**Band gaps of crystals of space group R3m that contain selenium**

Listed are 10 crystals of space group R3m that contain selenium with their band gaps, as calculated with LDA in Quantum ESPRESSO. Structural relaxation preceded the calculations and was done with PBEsol. The mean atomic mass follows directly from the composition and is not a result of the calculations.

| crystal | band gap (eV) | mean atomic mass (u) |
|---|---|---|
| ZnBe3Se4 | 2.018 | 51 |
| MgZn3SeS3 | 1.469 | 49 |
| CaZnTeSe | 1.326 | 78 |
| MgCdSe2 | 0.969 | 74 |
| Ge2TeSe | 0.413 | 88 |
| Ge4SnTe2Se3 | 0.284 | 90 |
| ZnSnTeSe | 0.000 | 98 |
| Cd4TeSeS2 | 0.000 | 90 |
| Cd4HgSe2S3 | 0.000 | 90 |
| Cd4HgSe5 | 0.000 | 105 |

- The 4 crystals that contain zinc have a mean band gap of 1.203 eV, the others one of 0.278 eV.
- Crystals with a larger band gap generally have a lower mean atomic mass.
- Although the band gap of ZnBe3Se4 is larger than that of MgZn3SeS3 (2.018 eV against 1.469 eV), its mean atomic mass is higher (51 u against 49 u).